## Data brief on crystals of three elements: refractive indices at 589 nm

This brief covers 9 crystals of three elements. The refractive indices at 589 nm in the table come from my HSE06+BSE calculations in VASP. Before these calculations, all structures were relaxed with r2SCAN. Unlike the other columns, the mean atomic mass follows from the formula alone.

```
crystal                    mean atomic mass (u)  refractive index at 589 nm
ScCuS2 (P-4m2)                             43.2                        3.18
YCuS2 (P-4m2)                              54.1                        2.94
AlAgO2 (R-3m)                              41.7                        2.49
ScAgO2 (R-3m)                              46.2                        2.45
Ta2ZnO6 (P4_2/mnm)                         58.1                        2.39
ZnCN2 (R-3m)                               26.4                        2.20
CdCN2 (R-3m)                               38.1                        2.14
SrSiO3 (cubic perovskite)                  32.7                        1.98
ZnSiO3 (R3c)                               28.3                        1.91
```

Crystals with a higher mean atomic mass mostly have a higher refractive index at 589 nm as well, though not in every case. I note an exception in Ta2ZnO6 and ScCuS2. The mean atomic mass is 58.1 u for Ta2ZnO6 and 43.2 u for ScCuS2, and the refractive index at 589 nm is 2.39 and 3.18, so the refractive index at 589 nm of Ta2ZnO6 is lower. Mean refractive index at 589 nm: 2.24 for the 5 crystals that contain oxygen, 2.62 for all others.